**Table of density, lattice parameter a and maximum zone-centre phonon frequency without LO shift for crystals of space group Fmm2 that contain selenium**

Below are calculated values of the density, lattice parameter a and maximum zone-centre phonon frequency without LO shift for 9 crystals of space group Fmm2 that contain selenium. The method is PET-OMAD-S, and the program is UPET.

```json
[
  {"crystal": "Li3PSe2S2", "density (g/cm³)": 2.7, "a (Å)": 8.040, "max. phonon at Γ, no LO shift (cm⁻¹)": 514.1},
  {"crystal": "Mg2Zn2Te3Se", "density (g/cm³)": 4.6, "a (Å)": 8.607, "max. phonon at Γ, no LO shift (cm⁻¹)": 279.5},
  {"crystal": "Si2Se3S", "density (g/cm³)": 4.7, "a (Å)": 6.333, "max. phonon at Γ, no LO shift (cm⁻¹)": 274.4},
  {"crystal": "Mg2Pb2Te3Se", "density (g/cm³)": 5.1, "a (Å)": 9.111, "max. phonon at Γ, no LO shift (cm⁻¹)": 257.7},
  {"crystal": "Ge2Se3S", "density (g/cm³)": 5.5, "a (Å)": 6.835, "max. phonon at Γ, no LO shift (cm⁻¹)": 330.9},
  {"crystal": "Sn2Se3S", "density (g/cm³)": 5.9, "a (Å)": 7.302, "max. phonon at Γ, no LO shift (cm⁻¹)": 334.8},
  {"crystal": "Mg2Hg2Te3Se", "density (g/cm³)": 5.9, "a (Å)": 9.036, "max. phonon at Γ, no LO shift (cm⁻¹)": 267.2},
  {"crystal": "In4Te2SeS", "density (g/cm³)": 6.1, "a (Å)": 6.906, "max. phonon at Γ, no LO shift (cm⁻¹)": 291.0},
  {"crystal": "Pb2Se3S", "density (g/cm³)": 7.5, "a (Å)": 7.656, "max. phonon at Γ, no LO shift (cm⁻¹)": 352.0}
]
```

The density ranges from 2.7 g/cm³ for Li3PSe2S2 to 7.5 g/cm³ for Pb2Se3S. The lattice parameter a does not follow the density in any clear way in this table. Consider Si2Se3S 4.7 g/cm³, Ge2Se3S 5.5 g/cm³, Sn2Se3S 5.9 g/cm³, Pb2Se3S 7.5 g/cm³. Only one element changes, going down its group. The density grows each time.